**Calculated band gaps of crystals that contain carbon**

I run PBEsol calculations in the unnamed plane-wave code for 6 crystals that contain carbon, and the table shows the resulting band gaps. The mean atomic mass is not a calculated result. It follows from the formula alone.

| crystal | structure | mean atomic mass (u) | band gap (eV) |
|---|---|---|---|
| W2C | CdI2 type | 126.56 | 0.00 |
| HfC | rock salt | 95.25 | 0.00 |
| ZrC | Cm | 51.62 | 0.00 |
| K2PdC2 | P-3m1 | 41.73 | 1.34 |
| CaC2 | R-3m | 21.37 | 2.51 |
| SiC | Pnma | 20.05 | 2.49 |

As a rule, though not a strict one, a crystal with a larger band gap has a lower mean atomic mass. Against this tendency, CaC2 has a larger band gap than SiC (2.51 eV against 2.49 eV) and yet a higher mean atomic mass (21.37 u against 20.05 u).